**Crystals of space group P4/mmm: calculated mean nearest-neighbour distance and Fermi velocity**

Calculations with VASP at the r2SCAN level yielded the mean nearest-neighbour distance and Fermi velocity reported below for 13 crystals of space group P4/mmm.

| crystal | mean nearest-neighbour distance (Å) | mean Fermi velocity (×10⁵ m/s) |
|---|---|---|
| CdPdO2 | 2.1448 | 3.435 |
| TaRuCN | 2.1725 | 3.896 |
| CoRuSi2 | 2.4329 | 4.063 |
| Mn2CoNi | 2.4873 | 2.816 |
| TaAlCo2 | 2.5031 | 4.088 |
| Al2Rh | 2.5359 | 7.674 |
| Ga2PdPt | 2.6761 | 8.747 |
| CuPt2W | 2.6923 | 6.134 |
| TaW | 2.6957 | 7.232 |
| CuAu | 2.6958 | 11.735 |
| NiHg | 2.7038 | 5.627 |
| PtWMo2 | 2.7823 | 6.275 |
| HgZnTe2 | 2.9442 | 7.854 |

The mean nearest-neighbour distance is largest for HgZnTe2 (2.9442 Å) and smallest for CdPdO2 (2.1448 Å). In general, a larger mean nearest-neighbour distance goes along with a higher Fermi velocity in this set. For NiHg and Al2Rh the tendency does not hold. With 2.7038 Å, the mean nearest-neighbour distance of NiHg is larger than the 2.5359 Å of Al2Rh, yet its Fermi velocity, 5.627 ×10⁵ m/s, is lower than 7.674 ×10⁵ m/s.